The table below lists the effective electron mass and band gap of 12 crystals that contain tin, all calculated with GLLB-SC in GPAW. Prior to the calculations reported here, each structure was relaxed with r2SCAN+D3(BJ).

| crystal | structure | electron mass (mₑ) | band gap (eV) |
|---|---|---|---|
| SnSeS | Pc | 0.287 | 2.64 |
| SnO2 | P6_3mc | 0.327 | 4.07 |
| GeSnSe3S | P3m1 | 0.369 | 0.44 |
| ZnSn5O6 | Pmm2 | 0.427 | 0.58 |
| ZrSnSe2S2 | P3m1 | 0.458 | 1.36 |
| SnBr2F2 | Cmmm | 0.468 | 3.16 |
| SnH4N2F2 | C2/m | 0.473 | 5.37 |
| PtSn2S6 | C2/m | 0.480 | 2.13 |
| HfSn2S6 | P-3m1 | 0.545 | 2.28 |
| SnSeS | Pm | 0.591 | 1.51 |
| HfSn2SeS5 | Cm | 0.710 | 1.46 |
| ZrSn2Se3S3 | Cm | 0.789 | 1.08 |

The effective electron mass is largest for ZrSn2Se3S3, at 0.789 mₑ, and smallest for SnSeS (Pc), at 0.287 mₑ. The band gap and the effective electron mass do not appear to be related in any obvious way here.